Below are PBE+D3(BJ) values of minimum direct gap and effective hole mass for 19 crystals of three elements, obtained with GPAW 26.7.0. The mean atomic mass is not a calculated result but follows from the formula.

```
crystal    structure  mean atomic mass (u)  minimum direct gap (eV)  hole mass (mₑ)
MgSnO2            Cm                 43.75                     2.41           0.982
SiSnS4          P3m1                 45.84                     1.25           0.713
LiInS2          P3m1                 46.47                     0.72           0.846
HfSn4S10       P-3m1                 64.93                     1.55           1.018
HfSn4S10        C2/m                 64.93                     1.03           0.504
ZrHfS4        P2_1/m                 66.33                     0.90           0.638
WMoS4           C2/m                 68.01                     1.54           0.690
Sn3Se2S4         P-1                 71.37                     1.13           0.664
Mo4Se5S3          Pm                 72.90                     1.14           0.877
W3MoS8         P-6m2                 75.33                     1.48           0.667
ZrIN            Pmmn                 77.38                     1.24           0.376
Ga5In3Se8         Cm                 82.80                     0.53           0.167
GaInSe2       Pmn2_1                 85.62                     0.48           0.154
GaInSe2           Pm                 85.62                     0.48           0.151
In8Se7S         P3m1                 93.96                     0.32           0.113
WMoSe4         P-6m2                 99.28                     1.32           0.875
MoTeSe          Pmma                100.84                     0.80           1.530
Zn2CdTe3      P6_3mc                104.33                     0.92           0.227
ScAgI4          P2/m                110.07                     0.83           0.614
```

MgSnO2 has the largest minimum direct gap (2.41 eV), In8Se7S the smallest (0.32 eV). Crystals with a larger minimum direct gap mostly have a larger effective hole mass as well. W3MoS8 and MoTeSe run against this trend. The minimum direct gap of W3MoS8 is larger (1.48 eV against 0.80 eV), but its effective hole mass is smaller (0.667 mₑ against 1.530 mₑ). A further exception is ZrIN: its minimum direct gap is larger than that of LiInS2 (1.24 eV vs. 0.72 eV), yet its effective hole mass is smaller (0.376 mₑ vs. 0.846 mₑ). Averaged over the 5 crystals that contain indium, the minimum direct gap is 0.51 eV. The remaining crystals average 1.25 eV.